We consider 9 films that contain iodine. Their surface energy, electron affinity, ionisation energy and mean nearest-neighbour distance were calculated with Quantum ESPRESSO at the PBE level and are listed below.

```
crystal            crystal structure    film  surface energy (J/m²)  electron affinity (eV)  ionisation energy (eV)  mean nearest-neighbour distance (Å)
Cs6IClO2(11-20)                P-6m2  12.2 Å                   0.07                   1.161                   2.225                                3.001
K4I2O(100)                    I4/mmm  10.7 Å                   0.17                   1.830                   3.075                                2.894
CsInI2(10-10)                  P-3m1   9.0 Å                   0.07                   2.587                   5.186                                3.422
LiPbIO(010)                     C2/m   8.1 Å                   0.19                   2.658                   5.360                                2.145
CsTlI2(10-10)                  P-3m1   9.0 Å                   0.08                   2.511                   5.531                                3.498
LaI3(10-11)                   P6_3/m   8.0 Å                   0.21                   3.258                   5.607                                3.133
Cs2PtI3Cl3(11-20)                R3m   4.0 Å                   0.08                   4.303                   5.934                                2.723
CsI3(001)                       Pnma   5.2 Å                   0.05                   4.027                   6.083                                3.180
CsPbI3(010)                     Pnma   7.3 Å                   0.14                   3.406                   6.160                                3.221
```

In general, a larger electron affinity goes together with a higher ionisation energy. An exception is Cs2PtI3Cl3(11-20). Its electron affinity of 4.303 eV exceeds the 3.406 eV of CsPbI3(010), but its ionisation energy, 5.934 eV, is lower than that of CsPbI3(010), 6.160 eV. The electron affinity is largest for Cs2PtI3Cl3(11-20), at 4.303 eV, and smallest for Cs6IClO2(11-20), at 1.161 eV.